# Films with (110) faces and their work function and density of states near the Fermi level

For 12 films with (110) faces we ran revPBE calculations in GPAW 26.7.0. The table shows the resulting work function and density of states near the Fermi level. Structure relaxation was done beforehand, using PBEsol.

```
crystal          crystal structure                     film  work function (eV)  DOS within 0.2 eV of the Fermi level (states/eV per atom)
NiS2(110)                     Pa-3                    5.9 Å                4.96                                                      0.673
YZnPt(110)                    I4mm                   12.4 Å                3.40                                                      0.455
TiN(110)                 rock salt                    8.9 Å                2.88                                                      0.386
AlRu(110)                CsCl type                   12.6 Å                4.58                                                      0.935
Al2Cu(110)                       –  12 Å, Al at the surface                4.41                                                      0.344
Al4Cu3Pt2(110)                   –  12 Å, Pt at the surface                4.58                                                      0.319
RuSi(110)                CsCl type                    4.1 Å                4.71                                                      0.740
ScTaGa2As2(110)               F222                    6.6 Å                4.07                                                      0.360
AlPt(110)                   P4/mmm                   18.1 Å                4.65                                                      0.333
TiPdSi2(110)                Pmc2_1                    8.8 Å                4.40                                                      0.546
FeRh(110)                        –  10 Å, Fe at the surface                4.66                                                      0.847
TiCo(110)                        –   8 Å, Ti at the surface                3.98                                                      0.855
```

The work function ranges from 2.88 eV for TiN(110) up to 4.96 eV for NiS2(110). We do not see any clear link between density of states near the Fermi level and work function for these crystals. The mean work function is 3.75 eV for the 3 crystals that contain titanium and 4.45 eV for all others.